### Crystals of space group P31m that contain carbon: calculated band gap, mean nearest-neighbour distance and lattice parameter c

Using SIESTA with LDA, I calculated the band gap, mean nearest-neighbour distance and lattice parameter c of 7 crystals of space group P31m that contain carbon, as listed below.

```
crystal  band gap (eV)  mean nearest-neighbour distance (Å)  c (Å)
Ti5SiC6           0.00                                 1.99  4.235
Ta5SiC6           0.00                                 2.02  4.385
Nb5SiC6           0.00                                 2.02  4.415
SiSn5C6           1.86                                 2.05  5.682
Si6Ge5C           0.20                                 2.18  6.176
GeSn6C5           0.35                                 2.22  6.022
GePb6C5           0.00                                 2.32  6.305
```

There was a general tendency for a larger lattice parameter c to go with a larger mean nearest-neighbour distance. This did not hold for Si6Ge5C compared with GeSn6C5. With a larger lattice parameter c of 6.176 Å against 6.022 Å, Si6Ge5C still had a smaller mean nearest-neighbour distance, 2.18 Å against 2.22 Å.